Crystals that contain oxygen: volume per atom, band gap and effective electron mass

I ran PBEsol calculations in VASP for 9 crystals that contain oxygen, and the table gives the resulting volume per atom, band gap and effective electron mass.

```json
[
  {"crystal": "BaCaTiSnO6 (I-4)", "volume per atom (Å³)": 12.6, "band gap (eV)": 2.942, "electron mass (mₑ)": 0.7},
  {"crystal": "LiScO2 (P6_3/mmc)", "volume per atom (Å³)": 12.4, "band gap (eV)": 3.743, "electron mass (mₑ)": 0.6},
  {"crystal": "Ba3WO6 (R-3)", "volume per atom (Å³)": 18.1, "band gap (eV)": 3.047, "electron mass (mₑ)": 1.0},
  {"crystal": "Th4SeS3O4 (I4mm)", "volume per atom (Å³)": 17.7, "band gap (eV)": 0.823, "electron mass (mₑ)": 0.5},
  {"crystal": "AlGaCu2O4 (R-3m)", "volume per atom (Å³)": 10.4, "band gap (eV)": 1.342, "electron mass (mₑ)": 0.5},
  {"crystal": "Ca5Se4O (I4/mmm)", "volume per atom (Å³)": 23.3, "band gap (eV)": 1.628, "electron mass (mₑ)": 0.4},
  {"crystal": "ZrHfSn2O6 (P4mm)", "volume per atom (Å³)": 14.1, "band gap (eV)": 1.290, "electron mass (mₑ)": 0.3},
  {"crystal": "Ba2YTaO6 (P4/mmm)", "volume per atom (Å³)": 15.0, "band gap (eV)": 2.425, "electron mass (mₑ)": 0.6},
  {"crystal": "LuTaO4 (Pmn2_1)", "volume per atom (Å³)": 20.8, "band gap (eV)": 4.408, "electron mass (mₑ)": 1.0}
]
```

On the whole, the band gap follows the effective electron mass: where the effective electron mass is larger, the band gap is usually larger too. This does not hold for BaCaTiSnO6 and LiScO2. Although the effective electron mass of BaCaTiSnO6 is larger (0.7 mₑ compared with 0.6 mₑ), its band gap is smaller (2.942 eV compared with 3.743 eV). At the upper end of the band gap values is LuTaO4 with 4.408 eV. At the lower end is Th4SeS3O4 with 0.823 eV.